### Results for crystals of four elements: shear modulus, band gap, longitudinal speed of sound and bulk modulus

The table lists the shear modulus, band gap, longitudinal speed of sound and bulk modulus of 6 crystals of four elements. All values were calculated with GFN1-xTB in tblite.

| crystal | structure | shear modulus (GPa) | band gap (eV) | longitudinal speed of sound (km/s) | bulk modulus (GPa) |
|---|---|---|---|---|---|
| Si3Ge2PbC2 | Cmm2 | 47.36 | 0.000 | 5.512 | 105.0 |
| Zr2HfWS8 | C2/m | 12.43 | 0.000 | 2.896 | 24.2 |
| Si3Ge2SnC2 | Pmm2 | 44.75 | 0.000 | 6.127 | 115.7 |
| ZrSi3Ge3C | P3m1 | 28.93 | 0.367 | 5.601 | 87.8 |
| B6AsP2N3 | P31m | 157.33 | 0.697 | 10.728 | 210.9 |
| HfSi4GeN8 | P1 | 54.14 | 2.279 | 7.009 | 173.5 |

In longitudinal speed of sound, B6AsP2N3 leads the table with 10.728 km/s. Zr2HfWS8 comes last with 2.896 km/s. In most pairs of crystals, the one with the higher longitudinal speed of sound also has the higher bulk modulus. ZrSi3Ge3C and Si3Ge2PbC2 break the tendency. With 5.601 km/s, the longitudinal speed of sound of ZrSi3Ge3C is higher than the 5.512 km/s of Si3Ge2PbC2. Its bulk modulus, 87.8 GPa, is lower than the 105.0 GPa of Si3Ge2PbC2.